This table holds outward shift of the neighbours, maximum shift of a host atom and defect formation energy of 18 point defects in crystals that contain nickel. None of it is measured. I calculated everything with PET-OMAD-S in UPET.

| crystal | crystal structure | defect | mean outward shift of neighbours (Å) | max. shift of a host atom (Å) | defect formation energy (eV) |
|---|---|---|---|---|---|
| Ni2SiGe | Pmm2 | Si vacancy, cell of 31 atoms | 0.0 | 0.109 | 2.2 |
| NiAs | NiAs type | Ni-on-As antisite, cell of 32 atoms | 0.0 | 0.092 | 2.1 |
| AlNiCu | Imm2 | Al-on-Cu antisite, cell of 27 atoms | 0.0 | 0.158 | -0.6 |
| Ni3Cu2AgSn2 | Cmmm | Sn-on-Cu antisite (next to 8 Ni and 4 Sn), cell of 32 atoms | 0.1 | 0.212 | 0.9 |
| Ti2NiPtSi2 | Pmn2_1 | Pt-on-Ti antisite (11-fold site), cell of 24 atoms | 0.0 | 0.061 | 1.5 |
| Mg2Ni3P | R-3m | P-on-Mg antisite, cell of 24 atoms | 0.0 | 0.198 | 0.7 |
| NiCuPd4Sn2 | Pmmm | Sn-on-Pd antisite (site 1 of 3), cell of 32 atoms | 0.0 | 0.179 | 1.2 |
| Ni2P | P-62m | Ni vacancy (4-fold site), cell of 26 atoms | -0.1 | 0.141 | 0.2 |
| Ti7NiSi8 | Cm | Ti vacancy (site 4 of 5), cell of 31 atoms | -0.1 | 0.300 | 3.0 |
| CoNi2B3 | Amm2 | B vacancy (site 1 of 4), cell of 35 atoms | -0.1 | 0.109 | 0.7 |
| ZnNiCu2 | P4/mmm | Cu vacancy, −1.6% biaxial strain in the (001) plane, cell of 31 atoms | 0.0 | 0.060 | 1.2 |
| Ni3Sn | Pmmn | Ni vacancy (site 2 of 2), cell of 31 atoms | 0.0 | 0.062 | 0.5 |
| Al6NiRh2Ru3 | Immm | Al-on-Ru antisite (8-fold site), cell of 24 atoms | 0.1 | 0.112 | 1.2 |
| NiSi | Pnma | Si vacancy, cell of 31 atoms | 0.0 | 0.109 | 2.2 |
| NiMoP | P-62m | Mo vacancy, cell of 26 atoms | 0.0 | 0.078 | 0.7 |
| NiTe | NiAs type | Ni vacancy, +0.5% biaxial strain in the (0001) plane, cell of 31 atoms | 0.0 | 0.045 | -0.4 |
| Ni2SbAs | P-6m2 | Sb vacancy, cell of 31 atoms | 0.0 | 0.086 | 2.0 |
| Ti4NiPt3Si8 | Pm | Si vacancy (next to 4 Pt and 2 Ti), cell of 31 atoms | 0.0 | 0.359 | 1.6 |

I find no clear relation between the defect formation energy and the maximum shift of a host atom in this table. The energies assume neutral defects. Atoms added or removed come from or go to the pure elements.